Calculated volume per atom and shear modulus: crystals of two elements

Calculated volume per atom and shear modulus are given here for 18 crystals of two elements. The method is EAM, and the program is LAMMPS. The mean atomic mass is not a calculated result. It follows from the formula.

```
crystal   structure  mean atomic mass (u)  volume per atom (Å³)  shear modulus (GPa)
Al7Co          C2/m                    31                15.342                 27.0
NiAg7          Cmmm                   102                16.477                 35.5
Ag5Pd3       I4/mmm                   107                15.992                 38.6
Ag3W          Fm-3m                   127                17.224                 39.2
Cu6Pt          R-3m                    82                12.127                 41.9
NiPd       I4_1/amd                    83                13.137                 45.6
CoCu3         P-6m2                    62                11.753                 52.0
CoCu3          R-3m                    62                11.652                 53.7
TiTa7          P2/m                   164                17.976                 63.6
FeNi9         P-6m2                    58                11.047                 67.2
Al3Ni    Cu3Au type                    35                13.734                 67.6
TiMo      CsCl type                    72                16.375                 85.5
Ta2Mo3       I4/mmm                   130                16.472                 95.0
Fe3W          Fm-3m                    88                12.262                 98.9
TaW            Cmmm                   182                16.765                104.6
FeW       CsCl type                   120                13.520                110.5
AlW7           P2/m                   164                16.179                123.2
Fe2Ni5         C2/m                    58                10.537                124.9
```

In most pairs of crystals, the one with the higher mean atomic mass also has the larger volume per atom. The tendency fails for Cu6Pt and Al7Co. The mean atomic mass is 82 u for Cu6Pt and 31 u for Al7Co. The volume per atom is 12.127 Å³ for Cu6Pt and 15.342 Å³ for Al7Co, so that of Cu6Pt is smaller. The volume per atom ranges from 10.537 Å³ for Fe2Ni5 to 17.976 Å³ for TiTa7.